Calculations with PBEsol in Quantum ESPRESSO 7.5 provide the formation energy, volume per atom, density of states near the Fermi level and density of the 11 crystals that contain copper gathered in the table below.

| crystal | structure | formation energy (eV/atom) | volume per atom (Å³) | DOS within 0.2 eV of the Fermi level (states/eV per atom) | density (g/cm³) |
|---|---|---|---|---|---|
| CoCu2Sn | Heusler | 0.188 | 13.304 | 0.81 | 9.51 |
| InCu2Ag | F-43m | 0.063 | 15.065 | 0.27 | 9.64 |
| AlCd2Cu | Pm | 0.024 | 17.575 | 0.23 | 7.45 |
| Al2Cu2Ag | R-3m | -0.045 | 14.042 | 0.28 | 6.83 |
| Cu3Se2 | P-42_1m | -0.128 | 16.683 | 0.81 | 6.94 |
| AlCu | Pmmn | -0.157 | 13.161 | 0.25 | 5.71 |
| Ta2CuIr | I4/mmm | -0.212 | 15.049 | 0.74 | 17.04 |
| Al4CoCu | C2/m | -0.213 | 13.312 | 0.32 | 4.79 |
| NaCuO2 | P4/mmm | -0.796 | 11.223 | 0.84 | 4.38 |
| SrCuP | P6_3/mmc | -0.856 | 20.032 | 0.12 | 5.03 |
| HfCuF6 | P-1 | -2.879 | 15.738 | 0.82 | 4.70 |

The densities range from 4.38 g/cm³ for NaCuO2 up to 17.04 g/cm³ for Ta2CuIr. A tendency can be seen between the two properties, in that a higher formation energy usually comes with a higher density. The tendency does not hold everywhere. Compared with Ta2CuIr, AlCd2Cu has the higher formation energy (0.024 eV/atom against -0.212 eV/atom) but a density that is lower, 7.45 g/cm³ against 17.04 g/cm³. With respect to formation energy, Ta2CuIr and Al4CoCu are almost alike, at -0.212 eV/atom and -0.213 eV/atom, yet the density is 17.04 g/cm³ for the one and 4.79 g/cm³ for the other.